### Maximum gap near the Fermi level and defect formation energy of sulfur vacancies

Using PBEsol in GPAW 26.7.0, we calculated the maximum gap near the Fermi level and defect formation energy of 9 sulfur vacancies, and the results are listed below.

| crystal | crystal structure | defect | max. gap near the Fermi level (eV) | defect formation energy (eV) |
|---|---|---|---|---|
| Mg2Zn2SeS3 | P3m1 | S vacancy (next to 1 Mg and 3 Zn), cell of 31 atoms | 1.94 | 3.903 |
| Zn2SeS | R3m | S vacancy, cell of 27 atoms | 1.89 | 3.748 |
| ZnCd6S7 | R3 | S vacancy (site 3 of 3), cell of 27 atoms | 1.74 | 2.846 |
| Zn3SeS2 | R3m | S vacancy (site 1 of 2), cell of 23 atoms | 1.31 | 3.811 |
| ZnCd3Se2S2 | R3m | S vacancy (next to 3 Cd and 1 Zn), cell of 31 atoms | 1.00 | 3.182 |
| InAgS2 | I-42d | S vacancy, cell of 31 atoms | 0.85 | 1.902 |
| MgTiS3 | Cm | S vacancy (next to 3 Mg and 1 Ti), cell of 29 atoms | 0.55 | 1.721 |
| Hg4TeS3 | P-43m | S vacancy, cell of 31 atoms | 0.51 | 1.052 |
| LiSbS2 | I4_1/amd | S vacancy, cell of 31 atoms | 0.31 | 1.581 |

The table spans maximum gap near the Fermi level values from 0.31 eV for the S vacancy in LiSbS2 up to 1.94 eV for the S vacancy in Mg2Zn2SeS3. Crystals with a larger maximum gap near the Fermi level tend to have a higher defect formation energy as well, though there are exceptions. Counterexample: the S vacancy in Zn2SeS, maximum gap near the Fermi level 1.89 eV, defect formation energy 3.748 eV, against the S vacancy in Zn3SeS2, maximum gap near the Fermi level 1.31 eV, defect formation energy 3.811 eV. The maximum gap near the Fermi level is larger for the S vacancy in Zn2SeS, the defect formation energy lower. The 5 crystals that contain zinc have a mean maximum gap near the Fermi level of 1.58 eV. The rest average 0.56 eV. All defects are neutral, and their energies refer to atoms exchanged with the pure elements.